### Computed elastic constant C12 and elastic constant C33 across crystals of the NiAs type

All values below come from PBEsol calculations in GPAW and give the elastic constant C12 and elastic constant C33 of 9 crystals of the NiAs type.

```
crystal  C12 (GPa)  C33 (GPa)
TaN         293.00      847.8
NiAs        134.85      241.8
NiSe        130.75      203.7
RhTe        125.23      236.4
PdTe        115.30      175.1
NiSb        105.89      202.3
HfSe         93.17      268.3
NiBi         77.04      160.7
AlSb         54.24      104.3
```

Sorting by elastic constant C33 roughly sorts by elastic constant C12 too: the higher the elastic constant C33, the higher the elastic constant C12, on the whole. Not every pair follows the rule. The elastic constant C33 of HfSe is higher than that of NiSe, 268.3 GPa against 203.7 GPa, yet its elastic constant C12, 93.17 GPa, is lower than that of NiSe, 130.75 GPa. At the top in elastic constant C12 stands TaN with 293.00 GPa, at the bottom AlSb with 54.24 GPa.